Calculated densities of states near the Fermi level of crystals of four elements

For 14 crystals of four elements, the densities of states near the Fermi level were calculated in Quantum ESPRESSO 7.5 at the PBEsol level and are listed below. Structures used here had been relaxed beforehand with LDA. No calculation is behind the mean atomic mass. It is fixed by the formula.

```
crystal     structure  mean atomic mass (u)  DOS within 0.2 eV of the Fermi level (states/eV per atom)
La2TiVO6        Fm-3m                  47.3                                                      0.416
TaCuIr3W          R3m                 167.5                                                      0.850
Cd4HgRh2Si        R3m                 110.5                                                      0.377
ZrTa3AlC5         R3m                  72.1                                                      0.221
Li4HgRh2Si        R3m                  57.8                                                      0.383
Sr2ZrNbO6      P4/mmm                  45.5                                                      0.229
Ba2SbPTe6       Fm-3m                 119.3                                                      0.682
TaCuWMo3          R3m                 119.4                                                      0.707
NiPdSiGe           Pm                  66.5                                                      0.256
CoNiSiGe       Pmn2_1                  54.6                                                      0.347
BaSrNb2O6       Fm-3m                  50.7                                                      0.239
TiIn2NiO6       P-6m2                  43.2                                                      0.146
TiFeIrRe         P4mm                 120.5                                                      0.714
Ag4HgRh2Si        R3m                 108.2                                                      0.506
```

The highest density of states near the Fermi level in the table belongs to TaCuIr3W (0.850 states/eV per atom), the lowest to TiIn2NiO6 (0.146 states/eV per atom). As a general tendency, a higher mean atomic mass goes with a higher density of states near the Fermi level in this table. One exception: ZrTa3AlC5 has the higher mean atomic mass (72.1 u against 47.3 u for La2TiVO6), yet its density of states near the Fermi level (0.221 states/eV per atom) is lower than that of La2TiVO6 (0.416 states/eV per atom). Of the crystals in the table, 4 contain oxygen. Their mean density of states near the Fermi level is 0.258 states/eV per atom, compared with 0.504 states/eV per atom for the remainder.